**Table of computed minimum direct gap, electron affinity and ionisation energy for films with (010) faces**

Below we give the minimum direct gap, electron affinity and ionisation energy for 10 films with (010) faces, as calculated with r2SCAN+rVV10 in the unnamed code. We relax all crystal structures with r2SCAN before these calculations.

```
crystal,crystal structure,film,minimum direct gap (eV),electron affinity (eV),ionisation energy (eV)
PbSO3(010),P2_1/m,5.3 Å,3.8,2.646,6.40
AlGaO3(010),Cc,5.6 Å,3.7,3.643,7.35
Al2Ga2AsP3(010),Cm,3.9 Å,2.5,3.670,5.98
TaVO5(010),P2_1/m,7.5 Å,2.1,4.955,6.96
GaIn3P4(010),Cm,10.2 Å,1.6,4.117,5.45
ZnCd2Hg3Te3S3(010),Cm,6.5 Å,1.2,4.329,5.58
Cd2Hg3Te3Se2(010),Cm,9.2 Å,1.2,4.300,5.46
SnPb4Te2S3(010),I4mm,12.5 Å,0.6,3.362,3.98
CdPbAsP(010),Cc,12.9 Å,0.4,4.741,5.13
Cu2GeSe3(010),Cc,17.9 Å,0.2,4.677,4.93
```

A larger minimum direct gap mostly goes with a higher ionisation energy in this set. One exception is GaIn3P4(010): its minimum direct gap is larger than that of ZnCd2Hg3Te3S3(010) (1.6 eV against 1.2 eV), yet its ionisation energy is lower (5.45 eV against 5.58 eV).

Averaged over the 3 crystals that contain oxygen, the minimum direct gap is 3.2 eV. The other crystals give a mean of 1.1 eV. With 3.8 eV, PbSO3(010) reaches the largest minimum direct gap of the set. Cu2GeSe3(010) marks the other end with 0.2 eV.